Calculated minimum direct gaps for crystals of three elements

Entries: 12 crystals of three elements. Columns: minimum direct gaps, as calculated with HSE06 in VASP. Geometries come from an earlier relaxation with r2SCAN. The mean atomic mass follows directly from the formula and is not a calculated value.

| crystal | mean atomic mass (u) | minimum direct gap (eV) |
|---|---|---|
| ReTeS (F-43m) | 115.29 | 1.14 |
| Al5In3N8 (P3m1) | 36.96 | 1.48 |
| Ga5AsP4 (Imm2) | 54.74 | 2.28 |
| Mg2TaN3 (C2/m) | 45.26 | 2.51 |
| TiPtSi (half-Heusler) | 90.34 | 2.66 |
| ZrP2S6 (Fdd2) | 38.39 | 3.08 |
| CaMgS2 (P4/mmm) | 32.13 | 3.25 |
| MgHfO3 (P4mm) | 50.16 | 4.01 |
| Mg3ZnO4 (P-43m) | 25.29 | 4.46 |
| TiZnO3 (R-3) | 32.25 | 4.78 |
| MgTiO3 (R-3) | 24.03 | 5.27 |
| TiSiO4 (P-6m2) | 23.32 | 5.64 |

The minimum direct gap spans 1.14 eV (ReTeS) to 5.64 eV (TiSiO4). Crystals with a larger minimum direct gap mostly have a lower mean atomic mass. Not every pair follows this. For TiPtSi the minimum direct gap is 2.66 eV, for Al5In3N8 it is 1.48 eV, yet the mean atomic mass of TiPtSi, at 90.34 u, is higher than the 36.96 u of Al5In3N8. Crystals that contain oxygen, 5 in all, show a mean minimum direct gap of 4.83 eV. For the others the mean is 2.34 eV.